**Crystals of space group Amm2 that contain tin: formation energy, mean nearest-neighbour distance and density**

Calculation setup: LDA, code SIESTA 5.4.2. The table gives formation energy, mean nearest-neighbour distance and density for 11 crystals of space group Amm2 that contain tin. Mean atomic mass comes from the formula alone, not from the calculations.

```
crystal,mean atomic mass (u),formation energy (eV/atom),mean nearest-neighbour distance (Å),density (g/cm³)
HgSn3Te3Se,127.31,-0.30,2.883,7.396
In5Au3Sn3Sb,136.91,-0.08,2.834,9.080
SnPbSbH,112.17,0.19,2.676,8.331
In5Ni3Sn3Sb,102.34,-0.07,2.637,7.977
CdSn3O4,66.57,-1.37,2.182,6.644
MgZnSn4O10,45.28,-2.08,2.023,5.760
CuAuPd4Sn2,115.45,-0.35,2.709,12.334
In5Cu3Sn3Sb,103.55,0.08,2.707,7.569
In5Ag3Sn3Sb,114.63,0.04,2.836,7.593
Ge7Sn,78.39,0.12,2.478,5.087
LiSn2B4,41.09,0.57,1.920,4.450
```

Mean nearest-neighbour distance tends to follow mean atomic mass: the entries with a higher mean atomic mass mostly show a larger mean nearest-neighbour distance. Compare In5Au3Sn3Sb with HgSn3Te3Se: mean atomic mass 136.91 u against 127.31 u, so In5Au3Sn3Sb has the higher mean atomic mass. Its mean nearest-neighbour distance, 2.834 Å, is still smaller than the 2.883 Å of HgSn3Te3Se. The mean nearest-neighbour distance of HgSn3Te3Se is the largest in the set (2.883 Å), and that of LiSn2B4 is the smallest (1.920 Å). Whether every crystal listed can be made is not something these calculations tell you. Some are known only as calculated structures.